Computed values of mean nearest-neighbour distance, work function and density of states near the Fermi level for single layers

I used GPAW with PBEsol to calculate the mean nearest-neighbour distance, work function and density of states near the Fermi level for 10 single layers. The table gives the values I obtained.

| crystal | mean nearest-neighbour distance (Å) | work function (eV) | DOS within 0.2 eV of the Fermi level (states/eV per atom) |
|---|---|---|---|
| V2SiO2 | 1.9038 | 5.66 | 0.90 |
| V2GeO2 | 1.9166 | 5.38 | 0.87 |
| RuO2 | 1.9801 | 6.26 | 1.01 |
| TiReS4 | 2.3731 | 5.84 | 0.32 |
| VSeS | 2.3808 | 5.70 | 0.49 |
| MoSnSe4 | 2.5529 | 5.22 | 0.57 |
| Ta3SnSe8 | 2.5978 | 4.97 | 0.43 |
| MoGeTe3 | 2.6007 | 4.85 | 0.56 |
| NbAlTe2Se2 | 2.6122 | 4.95 | 0.33 |
| Hf3NbSe8 | 2.6234 | 5.12 | 0.37 |

I found the largest work function for RuO2, at 6.26 eV, while the smallest belongs to MoGeTe3, at 4.85 eV. The work function and the mean nearest-neighbour distance mostly move in opposite directions: when the work function is larger, the mean nearest-neighbour distance is usually smaller.

For RuO2 and V2SiO2, the relation is reversed. The work function of RuO2 is larger (6.26 eV against 5.66 eV), but its mean nearest-neighbour distance is larger (1.9801 Å against 1.9038 Å). Likewise, TiReS4 has a larger work function than V2GeO2 (5.84 eV and 5.38 eV), while the mean nearest-neighbour distance I calculated for TiReS4, 2.3731 Å, is larger than the 1.9166 Å I got for V2GeO2. V2SiO2 and VSeS have nearly the same work function (5.66 eV and 5.70 eV), but their mean nearest-neighbour distances are clearly different, at 1.9038 Å and 2.3808 Å.